# Table of ionisation energy, minimum direct gap, electron affinity and surface energy for films with (110) faces

I used GPAW 26.7.0 with PBE to calculate the ionisation energy, minimum direct gap, electron affinity and surface energy for 16 films with (110) faces. The table gives the values I obtained.

```
crystal,crystal structure,film,ionisation energy (eV),minimum direct gap (eV),electron affinity (eV),surface energy (J/m²)
CdO(110),zinc blende,14.6 Å,5.67,0.4,5.309,0.7
GeSe2(110),I-42d,8.5 Å,6.11,1.5,4.618,0.4
InN(110),zinc blende,5.4 Å,5.15,0.8,4.552,1.3
InAs(110),zinc blende,15.3 Å,4.84,0.4,4.444,0.5
InAlN2(110),I-42d,8.4 Å,5.22,0.9,4.361,1.7
ZnSe2(110),Pa-3,6.7 Å,5.08,0.8,4.342,0.3
Si2GeC(110),Pmc2_1,15.1 Å,4.89,0.7,4.242,0.5
GaSb(110),zinc blende,13.2 Å,4.50,0.6,4.085,0.5
ZnSe(110),zinc blende,8.0 Å,5.73,1.9,3.879,0.3
PbSnS2(110),Pmc2_1,14.8 Å,4.66,1.2,3.424,0.3
RbKAu2(110),Heusler,8.7 Å,3.61,1.0,2.902,0.2
Lu2Si2O7(110),C2/m,5.3 Å,6.30,3.5,2.842,1.0
Na2S(110),antifluorite,7.0 Å,4.45,2.2,2.466,0.4
NaBr(110),rock salt,6.4 Å,5.80,3.4,2.417,0.3
CsTlICl(110),P4mm,14.1 Å,5.02,3.0,2.017,0.1
KCl(110),CsCl type,10.8 Å,5.56,4.2,1.349,0.2
```

The mean minimum direct gap is 0.7 eV among the 3 crystals that contain indium and 1.9 eV among those that do not. As far as I can see, the minimum direct gap tends to be smaller where the electron affinity is larger, with some exceptions. I noticed at least one case that does not fit. With 4.618 eV, the electron affinity of GeSe2(110) is larger than the 4.085 eV of GaSb(110), but the minimum direct gap of GeSe2(110) is larger, at 1.5 eV against 0.6 eV.